### Overview of volume per atom and formation energy in crystals of space group P3m1

For 14 crystals of space group P3m1, the volume per atom and formation energy were calculated with rev-vdW-DF2 using VASP, and the results are given below. The mean atomic mass is not a calculated result but follows from the formula.

| crystal | mean atomic mass (u) | volume per atom (Å³) | formation energy (eV/atom) |
|---|---|---|---|
| SiGe3C2 | 45 | 15.467 | 0.3413 |
| AuGe2SbO5 | 60 | 15.462 | -0.7606 |
| Ga4Se3S | 68 | 24.133 | -0.6010 |
| Mo4Te2SeS5 | 73 | 19.840 | -0.7485 |
| ZrSn3Se4S4 | 74 | 24.467 | -0.6729 |
| GeSn3Se5S3 | 77 | 24.156 | -0.3227 |
| NbSnSe3S | 80 | 22.643 | -0.4960 |
| ScGeBi3S7 | 81 | 24.053 | -0.7586 |
| SnPbC2 | 87 | 18.194 | 1.1798 |
| PtMoSe4 | 101 | 21.447 | -0.3365 |
| In5Cu2Ag5 | 103 | 19.721 | 0.1124 |
| Mo4Te7S | 109 | 24.289 | -0.3247 |
| NbReTe3S | 116 | 23.835 | -0.2236 |
| Re4Te5SeS2 | 127 | 21.927 | 0.0562 |

The largest volume per atom in the table belongs to ZrSn3Se4S4 (24.467 Å³), the smallest to AuGe2SbO5 (15.462 Å³). The volume per atom does not follow the formation energy in any clear way here.

In formation energy, Mo4Te2SeS5 and ScGeBi3S7 are close, at -0.7485 eV/atom and -0.7586 eV/atom, yet in volume per atom they are well apart, at 19.840 Å³ and 24.053 Å³. For the 9 crystals that contain sulfur, the mean volume per atom comes to 23.260 Å³. The remaining crystals average 18.058 Å³.